## Effective hole mass, mean nearest-neighbour distance and effective electron mass for a set of crystals that contain germanium

For this exercise we computed the effective hole mass, mean nearest-neighbour distance and effective electron mass of 12 crystals that contain germanium with rev-vdW-DF2, using Quantum ESPRESSO, and collected the results in the following table.

```
crystal     structure  hole mass (mₑ)  mean nearest-neighbour distance (Å)  electron mass (mₑ)
Ge2BiSbTe5       P3m1           0.057                                 3.01               0.101
GeBiSbTe4         R3m           0.060                                 3.03               0.093
GeSnBi4Te8       C2/m           0.083                                 3.07               0.117
Y2GeSb2Te7       P3m1           0.317                                 3.01               0.422
GeBi2Se4          R3m           0.424                                 2.84               0.312
GeSeS          P2_1/c           0.453                                 2.30               0.552
Ge2SeS         P2_1/m           0.477                                 2.49               0.258
Sc2Ge2S5        P-3m1           0.542                                 2.60               0.377
GeSnO2         Pmc2_1           0.612                                 1.99               0.396
Ge2NCl         Pmn2_1           0.785                                 2.15               0.413
Ge2O3             R-3           0.902                                 1.93               1.362
BaGeBr4        P4/nmm           0.922                                 2.88               0.400
```

Crystals with a larger mean nearest-neighbour distance tend to have a smaller effective hole mass. Contrary to this tendency, BaGeBr4 has a larger mean nearest-neighbour distance than GeSeS (2.88 Å against 2.30 Å), while its effective hole mass is larger (0.922 mₑ against 0.453 mₑ). With mean nearest-neighbour distances of 2.84 Å and 2.88 Å, GeBi2Se4 and BaGeBr4 are practically alike in this respect, but their effective hole masses of 0.424 mₑ and 0.922 mₑ are clearly apart. The mean nearest-neighbour distance ranges from 1.93 Å for Ge2O3 up to 3.07 Å for GeSnBi4Te8.